Using the unnamed code with r2SCAN, we computed the bulk modulus, Poisson's ratio and volume per atom of 12 crystals that contain lanthanum. The table summarizes the results.

```json
[
  {"crystal": "LaPtSb (P-6m2)", "bulk modulus (GPa)": 95.7, "Poisson's ratio": 0.3546, "volume per atom (Å³)": 25.609},
  {"crystal": "La2MnNiO6 (R-3)", "bulk modulus (GPa)": 182.4, "Poisson's ratio": 0.3174, "volume per atom (Å³)": 11.545},
  {"crystal": "LaClO (P4/nmm)", "bulk modulus (GPa)": 76.3, "Poisson's ratio": 0.2893, "volume per atom (Å³)": 19.648},
  {"crystal": "La3ScGe3 (P-6m2)", "bulk modulus (GPa)": 58.8, "Poisson's ratio": 0.2874, "volume per atom (Å³)": 28.947},
  {"crystal": "AcLa (P4/mmm)", "bulk modulus (GPa)": 23.0, "Poisson's ratio": 0.2758, "volume per atom (Å³)": 41.397},
  {"crystal": "KLaZr2O6 (P4/mmm)", "bulk modulus (GPa)": 169.1, "Poisson's ratio": 0.2754, "volume per atom (Å³)": 14.107},
  {"crystal": "La4ZrHf3O14 (R-3m)", "bulk modulus (GPa)": 174.0, "Poisson's ratio": 0.2727, "volume per atom (Å³)": 14.252},
  {"crystal": "LaZn (CsCl type)", "bulk modulus (GPa)": 48.8, "Poisson's ratio": 0.2645, "volume per atom (Å³)": 26.435},
  {"crystal": "BaLaTi2O6 (Fm-3m)", "bulk modulus (GPa)": 191.5, "Poisson's ratio": 0.2642, "volume per atom (Å³)": 12.450},
  {"crystal": "LaBi (rock salt)", "bulk modulus (GPa)": 51.0, "Poisson's ratio": 0.2544, "volume per atom (Å³)": 36.938},
  {"crystal": "Ca3La3CdPb (R-3m)", "bulk modulus (GPa)": 30.9, "Poisson's ratio": 0.2458, "volume per atom (Å³)": 32.988},
  {"crystal": "LaAlGe (I4_1md)", "bulk modulus (GPa)": 75.6, "Poisson's ratio": 0.2249, "volume per atom (Å³)": 23.572}
]
```

Broadly, a higher bulk modulus goes with a smaller volume per atom in this set. Compare LaPtSb and LaClO: LaPtSb has the higher bulk modulus, 95.7 GPa against 76.3 GPa, yet its volume per atom of 25.609 Å³ is larger than the 19.648 Å³ found for LaClO. The 5 crystals that contain oxygen have a mean bulk modulus of 158.7 GPa, the others 54.8 GPa.